### Table of change in volume per atom, maximum gap near the Fermi level, maximum atomic spin moment and distance to the site's neighbours for point defects in crystals that contain oxygen

This table gives calculated values of the change in volume per atom, maximum gap near the Fermi level, maximum atomic spin moment and distance to the site's neighbours for 10 point defects in crystals that contain oxygen, obtained with r2SCAN0 in the unnamed code.

```
crystal   crystal structure                      defect  change in volume (%)  max. gap near the Fermi level (eV)  max. spin moment of an atom (μB)  mean distance to neighbours (Å)
YGaO3                  Pnma  Zn-doped, cell of 40 atoms                   0.6                                5.08                               0.2                           2.0161
ZrSiO4             I4_1/amd   C-doped, cell of 36 atoms                   1.3                                4.07                               0.9                           1.7743
Ca2PtO4                Pbam   N-doped, cell of 28 atoms                   0.4                                3.55                               0.7                           1.9883
Ba3V2O8                R-3m                     3.12% P                   3.5                                2.71                               0.4                           2.2146
NbGaO4                 C2/m  Pb-doped, cell of 36 atoms                   4.6                                2.58                               0.2                           2.2497
CaNi4O8                R-3m   S-doped, cell of 26 atoms                   1.6                                2.56                               1.8                           2.1641
InGaZnO4                R3m  Li-doped, cell of 49 atoms                   0.1                                2.48                               0.4                           1.9959
Ta2VO6             P4_2/mnm  Nb-doped, cell of 36 atoms                  -0.1                                2.47                               2.4                           1.9769
GeO2               P4_2/mnm  Na-doped, cell of 48 atoms                   2.8                                2.46                               0.6                           2.0780
WO3                  P4/ncc  Rh-doped, cell of 32 atoms                  -0.9                                1.45                               1.1                           1.8569
```

Pb-doped NbGaO4 has the largest change in volume per atom in the table (4.6 %). The smallest change in volume per atom is found for Rh-doped WO3 (-0.9 %). With some exceptions, the crystals with larger distances to the site's neighbours are also those with larger changes in volume per atom. The tendency does not hold for Li-doped InGaZnO4 and C-doped ZrSiO4. The distance to the site's neighbours of Li-doped InGaZnO4, 1.9959 Å, is larger than that of C-doped ZrSiO4, 1.7743 Å, but its change in volume per atom, 0.1 %, is smaller than the 1.3 % of C-doped ZrSiO4.